The values in this table are lattice parameter a and band gap for 7 crystals of space group R-3m, calculated in VASP at the PBE+D4 level.

| crystal | a (Å) | band gap (eV) |
|---|---|---|
| S | 3.58 | 0.000 |
| Sb | 4.32 | 0.000 |
| CuCl2 | 3.49 | 0.000 |
| In2Se3 | 3.98 | 0.000 |
| Sr2HN | 3.79 | 1.787 |
| Mg3ZnO4 | 3.00 | 3.268 |
| LiAlO2 | 2.81 | 6.428 |

The lattice parameter a is largest for Sb, with 4.32 Å, and smallest for LiAlO2, with 2.81 Å. Crystals with a larger band gap tend to have a smaller lattice parameter a, though this is a tendency rather than a strict rule. Sr2HN goes against this. Its band gap is larger than that of CuCl2 (1.787 eV against 0.000 eV), yet its lattice parameter a is larger (3.79 Å against 3.49 Å). Measured band gaps are usually larger than the ones PBE+D4 gives.